Results for films with (110) faces: electron affinity, ionisation energy and minimum direct gap

The table lists the electron affinity, ionisation energy and minimum direct gap of 6 films with (110) faces, calculated with PBE+D3(BJ) in PySCF. Structure relaxation was done separately, with PBEsol, before these calculations.

| crystal | crystal structure | film | electron affinity (eV) | ionisation energy (eV) | minimum direct gap (eV) |
|---|---|---|---|---|---|
| In2AsN(110) | – | 9 Å, N at the surface | 4.67 | 4.8 | 0.164 |
| In2AsP(110) | – | 9 Å, P at the surface | 4.26 | 5.2 | 0.940 |
| InAs(110) | – | 9 Å, As at the surface | 4.00 | 4.9 | 0.887 |
| In2SbAs(110) | – | 9 Å, Sb at the surface | 3.74 | 4.4 | 0.653 |
| CaTe(110) | rock salt | 8.9 Å | 2.87 | 4.4 | 1.784 |
| CsBr(110) | CsCl type | 12.0 Å | 1.11 | 5.2 | 4.045 |

The largest minimum direct gap belongs to CsBr(110) and the smallest minimum direct gap to In2AsN(110). Where the minimum direct gap is larger, the electron affinity is usually smaller. The trend does not hold for In2AsP(110) compared with In2SbAs(110). With a minimum direct gap of 0.940 eV against 0.653 eV, In2AsP(110) still has the larger electron affinity, 4.26 eV against 3.74 eV.